Point defects in crystals that contain sulfur: distance to the site's neighbours and change in volume per atom

The table lists distance to the site's neighbours and change in volume per atom for 12 point defects in crystals that contain sulfur, calculated with PBE+D3(BJ) in GPAW.

| crystal | crystal structure | defect | mean distance to neighbours (Å) | change in volume (%) |
|---|---|---|---|---|
| PtSnS4 | P2/m | Te-doped, cell of 24 atoms | 2.7955 | 2.7 |
| GaInSeS | P3m1 | Pb-doped, cell of 32 atoms | 2.7186 | 2.6 |
| NbWS4 | P-6m2 | 6.25% Sb | 2.9256 | 1.9 |
| NbMo3SeS7 | P3m1 | Sb-doped, cell of 36 atoms | 2.9398 | 1.1 |
| BiSBr | Pnma | 12.5% Te | 3.1024 | 0.5 |
| WS2 | P6_3/mmc | Cl-doped, +3% biaxial strain in the (0001) plane, cell of 24 atoms | 2.5408 | 0.0 |
| Al4Se3S | P3m1 | 6.25% Sn | 2.6447 | 0.0 |
| Mo4Se7S | P3m1 | As-doped, cell of 36 atoms | 2.5313 | -0.5 |
| WMoSeS3 | P3m1 | 4.17% P | 2.4223 | -0.5 |
| TaMoSe2S2 | P-6m2 | Sb-doped, −3% biaxial strain in the (0001) plane, cell of 24 atoms | 2.5227 | -0.6 |
| Hf2TeSeS2 | Pm | Nb-doped, cell of 24 atoms | 2.5256 | -2.0 |
| Sn2Se3S | P3m1 | P-doped, cell of 24 atoms | 2.6419 | -2.9 |

BiSBr with 12.5% Te has the largest distance to the site's neighbours in the table, 3.1024 Å. The smallest distance to the site's neighbours, 2.4223 Å, belongs to WMoSeS3 with 4.17% P. Where the change in volume per atom is larger, the distance to the site's neighbours is mostly larger as well. Against this tendency, WMoSeS3 with 4.17% P has a larger change in volume per atom than P-doped Sn2Se3S (-0.5 % against -2.9 %) and still a smaller distance to the site's neighbours (2.4223 Å against 2.6419 Å).